## Young's modulus, bulk modulus and minimum optical phonon frequency for a set of crystals of space group Fmm2

Below are 11 crystals of space group Fmm2 with their Young's modulus, bulk modulus and minimum optical phonon frequency, all computed with PET-OMat-S using UPET.

```
crystal        Young's modulus (GPa)  bulk modulus (GPa)  min. optical phonon at Γ (cm⁻¹)
HfTa3Si2                      265.87               187.1                           104.51
In2B2SbP3                      56.19                72.1                            50.04
Cu3W4                         167.91               210.8                            22.85
W5Si9Sn                       347.13               202.6                            81.76
TaV7N8                        602.66               347.7                           222.38
TiTa3Si2                      266.12               194.1                           106.26
Hf2Si2Ge3C                     72.11                83.8                            54.68
Fe3CoNi                       161.63               170.2                            47.04
ZrTa3Si2                      266.49               182.3                            98.90
Li6Zn2Ir6GeSn                 135.18               132.5                            47.09
Nb3Co2Mo                      176.02               204.7                           128.32
```

A higher minimum optical phonon frequency generally goes with a higher Young's modulus here, though not in every case. Not every pair fits. Although the minimum optical phonon frequency of Nb3Co2Mo is higher than that of W5Si9Sn (128.32 cm⁻¹, 81.76 cm⁻¹), its Young's modulus, 176.02 GPa, is lower than the 347.13 GPa of W5Si9Sn. A further exception is In2B2SbP3 compared with Cu3W4. The minimum optical phonon frequency of In2B2SbP3 (50.04 cm⁻¹) is higher than that of Cu3W4 (22.85 cm⁻¹), but its Young's modulus (56.19 GPa) is lower than that of Cu3W4 (167.91 GPa).